Calculated mean nearest-neighbour distance and minimum direct gap across films with (10-10) faces

The table below lists mean nearest-neighbour distance and minimum direct gap for 8 films with (10-10) faces, all calculated with PBE in VASP.

```
crystal          crystal structure    film  mean nearest-neighbour distance (Å)  minimum direct gap (eV)
Rb2SnF6(10-10)               P-3m1  21.4 Å                               2.2234                    5.152
SiO2(10-10)                    R32   9.3 Å                               1.6210                    3.768
MgS(10-10)                  P6_3mc   7.0 Å                               2.3967                    2.884
Al5GaN6(10-10)                P31m   9.4 Å                               1.8569                    2.754
MgTe(10-10)              NiAs type  14.7 Å                               2.9453                    1.486
CdSe(10-10)               wurtzite   7.6 Å                               2.6114                    1.329
PtTe2(10-10)             CdI2 type   3.5 Å                               2.6487                    1.146
Pb3Te2Se(10-10)              P-3m1   3.9 Å                               2.9350                    0.359
```

If you compare crystals two at a time, the one with the larger mean nearest-neighbour distance mostly has the smaller minimum direct gap. The tendency does not hold for MgTe(10-10) compared with PtTe2(10-10). Although the mean nearest-neighbour distance of MgTe(10-10) is larger, at 2.9453 Å against 2.6487 Å, its minimum direct gap of 1.486 eV is larger than the 1.146 eV of PtTe2(10-10). Looking at the mean nearest-neighbour distance, MgTe(10-10) sits at the top with 2.9453 Å, while SiO2(10-10) is at the bottom with 1.6210 Å.